# Calculated band gaps for crystals that contain tellurium

Here are 10 crystals that contain tellurium with their band gaps. These values come from PBEsol calculations run in Quantum ESPRESSO 7.5. The crystal structures were relaxed beforehand with r2SCAN, not with the method used for these values. Only the mean atomic mass is not a result of the calculations, since it is just the formula weight divided by the number of atoms.

```
crystal              mean atomic mass (u)  band gap (eV)
NaAuTe4 (P2/c)                        122           0.42
In2PTe (Imma)                          97           0.00
CdGe2Te3 (P-3m1)                      107           0.00
In2TeS (R-3m)                          97           0.00
Ag2Te (P2_1/c)                        114           0.00
In2TeS2 (I4/mmm)                       84           0.00
AlInAg2Te4 (I-4)                      108           0.54
SnPb3Te4 (P4/mmm)                     156           0.31
K2Te (antifluorite)                    69           2.08
AlAgTe2 (I-42d)                        98           1.06
```

In this table I can't see any clear relation between mean atomic mass and band gap.

Keep in mind that PBEsol tends to give band gaps below the measured values.